## Band gap, electron affinity and ionisation energy in a set of films with (110) faces

This table presents the band gap, electron affinity and ionisation energy of 13 films with (110) faces. The values were computed with HSE06 using VASP. The underlying structures are those obtained from an earlier relaxation with PBEsol.

```
crystal         crystal structure             film  band gap (eV)  electron affinity (eV)  ionisation energy (eV)
CdS(110)                rock salt           13.3 Å            0.7                     4.8                   5.491
GaAs(110)             zinc blende            6.0 Å            0.8                     4.6                   5.388
AlP(110)              zinc blende            7.7 Å            2.1                     4.2                   6.284
TiO2(110)                    C2/m           10.7 Å            4.3                     4.0                   8.320
GaSb(110)             zinc blende           17.3 Å            1.1                     3.7                   4.835
GaAgTe2(110)                I-42d           11.1 Å            2.0                     3.7                   5.689
CdTe(110)             zinc blende            9.3 Å            2.3                     3.5                   5.753
GeSn(110)             zinc blende  8.7 Å, H-capped            1.4                     3.4                   4.827
BN(110)               zinc blende            5.1 Å            4.0                     3.4                   7.412
Pb4TeSe2S(110)               P4mm           12.3 Å            1.3                     3.4                   4.682
AlN(110)              zinc blende            4.6 Å            2.8                     3.2                   5.992
PbCl2(110)               fluorite           12.2 Å            4.3                     3.0                   7.244
BeSe(110)             zinc blende            3.6 Å            4.4                     2.5                   6.942
```

A higher ionisation energy is usually accompanied by a larger band gap in this table. An exception is CdS(110) compared with GeSn(110). Its ionisation energy is higher: 5.491 eV versus 4.827 eV. Its band gap is smaller: 0.7 eV versus 1.4 eV. The ionisation energy is highest for TiO2(110), with 8.320 eV, and lowest for Pb4TeSe2S(110), with 4.682 eV. For the 3 crystals that contain gallium, the ionisation energy averages 5.304 eV. The other crystals have a mean value of 6.295 eV.